This table gives density of states near the Fermi level, bulk modulus, elastic constant C11 and Fermi velocity for 8 crystals that contain silver. The values are not measured. They were calculated with PBE, using CP2K.

```
crystal	DOS within 0.2 eV of the Fermi level (states/eV per atom)	bulk modulus (GPa)	C11 (GPa)	mean Fermi velocity (×10⁵ m/s)
Ag3Sn (Cu3Au type)	0.3	76.55	95	11.36
Y2GaAg (P4/mmm)	0.7	66.08	97	3.41
LiAlAg2 (Heusler)	0.3	73.95	95	12.30
TiAg3 (Cu3Au type)	1.3	92.96	102	2.48
Li2Ag (P6/mmm)	0.3	33.31	49	8.33
AgPb (CsCl type)	0.4	52.37	56	11.16
GaAgSi (half-Heusler)	0.3	68.59	83	9.38
LiAg (CsCl type)	0.3	42.62	47	10.39
```

The table shows a tendency for the bulk modulus to increase with the elastic constant C11. Some crystals do not fit this tendency. The tendency does not hold for Y2GaAg and Ag3Sn. For Y2GaAg, the elastic constant C11 is 97 GPa and the bulk modulus is 66.08 GPa. For Ag3Sn, they are 95 GPa and 76.55 GPa. So Y2GaAg has the higher elastic constant C11 but the lower bulk modulus. The highest elastic constant C11 in the table belongs to TiAg3 (102 GPa), and the lowest to LiAg (47 GPa).